Table of defect formation energy and density of states near the Fermi level for point defects in crystals that contain tantalum

The table below collects the defect formation energy and density of states near the Fermi level for 10 point defects in crystals that contain tantalum. Every value comes from an r2SCAN calculation carried out in VASP.

```
crystal,crystal structure,defect,defect formation energy (eV),DOS within 0.4 eV of the Fermi level (states/eV per atom)
HfTaC2,R-3m,"C vacancy (next to 6 Hf), cell of 31 atoms",2.002,0.3
Ta8W,I4/mmm,"N interstitial, cell of 28 atoms",-2.854,1.0
HfTa2Nb2C5,R3m,"Nb vacancy (site 2 of 2), cell of 29 atoms",4.620,0.2
HfTaNb2C4,P4mm,"Nb vacancy (site 1 of 2), cell of 31 atoms",4.678,0.3
Ta2SiGe,Pmm2,"Ta-on-Ge antisite, cell of 32 atoms",0.400,0.4
Ta3WMo2,Amm2,"Ta-on-Mo antisite (8-fold site), cell of 24 atoms",0.198,0.7
TiTaSi4,F222,"Si vacancy (14-fold site), cell of 35 atoms",2.123,0.3
Ta2Nb3N5,P-6m2,"Nb vacancy (site 1 of 2), cell of 39 atoms",3.978,0.2
Ba2NaTa3O9,P-3m1,"Ba interstitial, cell of 31 atoms",10.607,0.2
TaNb2Al12Mo,Pmmm,"Al vacancy (site 3 of 6), cell of 31 atoms",1.958,0.3
```

Among the crystals listed, the highest defect formation energy belongs to the Ba interstitial in Ba2NaTa3O9 (10.607 eV) and the lowest defect formation energy to the N interstitial in Ta8W (-2.854 eV). Looking at the density of states near the Fermi level and the defect formation energy side by side, one tends to fall as the other rises: a higher density of states near the Fermi level mostly comes with a lower defect formation energy. One departure from this trend is the Nb vacancy in HfTaNb2C4: its density of states near the Fermi level of 0.3 states/eV per atom is higher than that of the Nb vacancy in Ta2Nb3N5 (0.2 states/eV per atom), yet its defect formation energy, 4.678 eV, is higher than the 3.978 eV of the Nb vacancy in Ta2Nb3N5. All defects are neutral, and their energies refer to atoms exchanged with the pure elements.